# Table of outward shift of the neighbours, defect formation energy and gap between filled and empty levels for point defects in crystals that contain cadmium

All 8 point defects in crystals that contain cadmium in the table were run through Quantum ESPRESSO 7.5 with LDA to obtain their outward shift of the neighbours, defect formation energy and gap between filled and empty levels.

```
crystal     crystal structure                                      defect  mean outward shift of neighbours (Å)  defect formation energy (eV)  gap between filled and empty levels (eV)
ZnCdO2                  P-4m2         Zn-on-Cd antisite, cell of 32 atoms                                -0.184                         -0.96                                       0.0
CdHgSeS                  P3m1                Cd vacancy, cell of 35 atoms                                -0.172                          2.95                                       0.0
Zn3CdO4                  P3m1         Zn-on-Cd antisite, cell of 32 atoms                                -0.172                         -1.23                                       0.3
Cd2SeS                 Pmn2_1          Se-on-S antisite, cell of 32 atoms                                 0.086                          0.29                                       0.6
ZnCd3S4                    Cm         Cd-on-Zn antisite, cell of 32 atoms                                 0.165                          0.37                                       1.1
CdSnO3                    R-3                Sn vacancy, cell of 39 atoms                                 0.186                         11.47                                       0.0
MgZn4CdO6                P3m1  Zn vacancy (site 3 of 4), cell of 35 atoms                                 0.230                          5.77                                       0.0
MgZn3Cd2O6               P3m1  Zn vacancy (site 1 of 3), cell of 35 atoms                                 0.303                          5.94                                       0.0
```

Set side by side, outward shift of the neighbours and defect formation energy mostly move in the same direction, a larger outward shift of the neighbours going with a higher defect formation energy. An exception is the Se-on-S antisite in Cd2SeS against the Cd vacancy in CdHgSeS. Its outward shift of the neighbours is larger (0.086 Å against -0.172 Å), yet its defect formation energy is lower (0.29 eV against 2.95 eV). The largest outward shift of the neighbours in the table belongs to the Zn vacancy in MgZn3Cd2O6 (0.303 Å), the smallest outward shift of the neighbours to the Zn-on-Cd antisite in ZnCdO2 (-0.184 Å). The defects are neutral, and their energies are for atoms exchanged with the pure elements.